### The change in volume per atom, substitution energy and distance to the site's neighbours of point defects in crystals that contain lithium

The table below lists the change in volume per atom, substitution energy and distance to the site's neighbours of 15 point defects in crystals that contain lithium. All values were calculated with PBEsol in GPAW 26.7.0.

| crystal | crystal structure | defect | change in volume (%) | substitution energy (eV) | mean distance to neighbours (Å) |
|---|---|---|---|---|---|
| Li2ZnCl4 | spinel | S-doped, cell of 28 atoms | 0.180 | 2.9 | 2.5034 |
| Li11Mg | P-6m2 | Zn-doped, cell of 48 atoms | -1.986 | -0.1 | 2.9796 |
| Li3Zn | Fm-3m | Sn-doped, cell of 32 atoms | 1.150 | -1.4 | 2.8178 |
| LiCl | rock salt | S-doped, cell of 54 atoms | 0.196 | 3.5 | 2.5496 |
| Li2AlGa2Ge | Cm | Cd-doped, cell of 24 atoms | 1.545 | 0.5 | 2.7479 |
| Li15Si4 | I-43d | As-doped, cell of 38 atoms | -0.130 | -1.9 | 2.7598 |
| LiGaTe2 | I-42d | Ge-doped, cell of 40 atoms | 0.632 | 1.4 | 2.7287 |
| LiC6 | P6/mmm | Cu-doped, −3% biaxial strain in the (0001) plane, cell of 42 atoms | 10.198 | 2.7 | 2.6497 |
| LiGaSe2 | Pna2_1 | Sb-doped, cell of 32 atoms | 1.572 | 2.3 | 2.7559 |
| Li3Bi | P6_3/mmc | Se-doped, cell of 24 atoms | -2.624 | -0.7 | 2.9435 |
| Li3Ga2 | R-3m | Sn-doped, cell of 35 atoms | 1.770 | -0.1 | 2.9408 |
| CsLi2Cl3 | Cmcm | Zn-doped, cell of 24 atoms | 4.599 | 3.6 | 2.5632 |
| Li5TiP3 | C2/c | Bi-doped, cell of 36 atoms | 3.556 | 3.2 | 2.6860 |
| Li | R-3m | Y-doped, cell of 48 atoms | 1.165 | 0.9 | 3.2018 |
| LiSb | P4/mmm | Ga-doped, cell of 32 atoms | 1.052 | 1.4 | 3.1237 |

- The distance to the site's neighbours and the substitution energy broadly run in opposite directions.
- Y-doped Li and As-doped Li15Si4 form an exception. The distance to the site's neighbours of Y-doped Li (3.2018 Å) is larger than that of As-doped Li15Si4 (2.7598 Å). Even so, the substitution energy of Y-doped Li (0.9 eV) is higher than that of As-doped Li15Si4 (-1.9 eV).
- The comparison of Ga-doped LiSb and Sn-doped Li3Zn likewise runs against the tendency. Ga-doped LiSb has a distance to the site's neighbours of 3.1237 Å, which is larger than the 2.8178 Å of Sn-doped Li3Zn. Its substitution energy of 1.4 eV is nevertheless higher than the -1.4 eV of Sn-doped Li3Zn.

The defect energies are for neutral defects. They assume that atoms are exchanged with the pure elements.